This table gives calculated values of the change in volume per atom and substitution energy for 13 niobium-doped crystals. The calculations used PET-MAD-S 1.6 as implemented in UPET.

```
crystal   crystal structure                                                             defect  change in volume (%)  substitution energy (eV)
HfTi2N3               P-3m1                                         Nb-doped, cell of 24 atoms                -1.001                      1.46
ZrPt3Si4                 Pm  Nb-doped, −3% biaxial strain in the (001) plane, cell of 32 atoms                -0.583                     -0.03
TaMo              CsCl type                                         Nb-doped, cell of 32 atoms                 0.012                      0.23
Ta3Pb                 Pm-3n                                         Nb-doped, cell of 32 atoms                 0.017                     -0.23
TaP                  I4_1md                                         Nb-doped, cell of 36 atoms                 0.141                     -0.21
TaMo3N4               P-6m2                                         Nb-doped, cell of 32 atoms                 0.324                     -0.15
TiSi                   Cmmm                                         Nb-doped, cell of 32 atoms                 0.504                      0.51
HfTi2CN2               Imm2                                         Nb-doped, cell of 30 atoms                 0.689                      1.27
WSi4C5                  R3m                                         Nb-doped, cell of 40 atoms                 0.735                     -0.89
WSiGe                  I4mm                                         Nb-doped, cell of 27 atoms                 0.885                     -0.86
MoSi2                P6_222                                         Nb-doped, cell of 27 atoms                 1.008                     -0.10
ReO3              ReO3 type                                         Nb-doped, cell of 32 atoms                 1.357                     -3.13
LiPF6                   R-3                                         Nb-doped, cell of 32 atoms                 7.687                     -3.15
```

The highest substitution energy in the table belongs to Nb-doped HfTi2N3 (1.46 eV), the lowest to Nb-doped LiPF6 (-3.15 eV). The change in volume per atom and the substitution energy broadly move in opposite directions: where the change in volume per atom is larger, the substitution energy is mostly lower.

Nb-doped HfTi2CN2 and Nb-doped Ta3Pb go against this tendency. The change in volume per atom of Nb-doped HfTi2CN2 is larger (0.689 % against 0.017 %), while its substitution energy is higher: 1.27 eV against -0.23 eV. Grouping the table shows a mean substitution energy of 1.08 eV among the 3 crystals that contain titanium and of -0.85 eV among the remainder. The energies assume neutral defects and take the pure elements as the source and sink of the exchanged atoms.